**Computed band gap, electron affinity and ionisation energy of films that contain sulfur**

The table below contains 10 films that contain sulfur. For each of them it gives the band gap, electron affinity and ionisation energy, which were calculated with HSE06 using VASP. Structural relaxation was done beforehand with r2SCAN, and the values here were calculated on those structures.

```
crystal          crystal structure    film  band gap (eV)  electron affinity (eV)  ionisation energy (eV)
NaYbS2(11-20)                 R-3m   5.8 Å          2.808                     2.4                    5.21
ThSO(100)                   P4/nmm   9.8 Å          2.919                     2.5                    5.44
Zn4SeS3(11-20)                P3m1   7.7 Å          3.656                     3.1                    6.71
InCdSbS(11-20)                 R3m   4.4 Å          2.636                     3.1                    5.78
ZnIn4P4S(11-20)                R3m   4.1 Å          2.458                     3.4                    5.86
CuInS2(110)                  I-42d   3.9 Å          2.461                     3.6                    6.07
ZnHgSeS(11-20)                 R3m   4.0 Å          2.750                     3.6                    6.38
MgNb2S4(100)                  Pnnm   5.7 Å          0.794                     3.6                    4.44
Ga2GeS(110)                  I-42d  11.9 Å          1.534                     3.7                    5.28
PtS(101)                  P4_2/mmc  12.1 Å          1.403                     4.7                    6.11
```

Crystals with a larger electron affinity mostly have a smaller band gap, though not in every case. Compare Zn4SeS3(11-20) with NaYbS2(11-20). Although Zn4SeS3(11-20) has the larger electron affinity (3.1 eV, against 2.4 eV for NaYbS2(11-20)), its band gap of 3.656 eV is larger than the 2.808 eV of NaYbS2(11-20). The largest band gap in the table belongs to Zn4SeS3(11-20), at 3.656 eV. The smallest belongs to MgNb2S4(100), at 0.794 eV.